### Computed shear modulus and density, crystals that contain boron

Calculated values of shear modulus and density follow for 10 crystals that contain boron. Method: PET-MAD-S 1.6. Program: UPET 0.3.1.

| crystal | shear modulus (GPa) | density (g/cm³) |
|---|---|---|
| ThRu3B2 (P6/mmm) | 114.7 | 11.40 |
| KLi2BN2 (I4/mmm) | 32.2 | 2.18 |
| MgTiB4 (Immm) | 151.7 | 3.57 |
| AlB3P2N2 (Amm2) | 91.4 | 3.07 |
| LuYB4C4 (P4/m) | 101.7 | 5.88 |
| BAs (zinc blende) | 119.6 | 5.20 |
| B5As3N2 (Imm2) | 90.8 | 4.98 |
| AlGa2In2BAs6 (Cm) | 40.0 | 5.21 |
| B5SbP4 (Imm2) | 139.0 | 3.90 |
| InAgB4C4 (P2/m) | 58.9 | 4.83 |

The lowest shear modulus is that of KLi2BN2, 32.2 GPa. The highest is that of MgTiB4, 151.7 GPa. There is no clear relation between the density and the shear modulus in this table.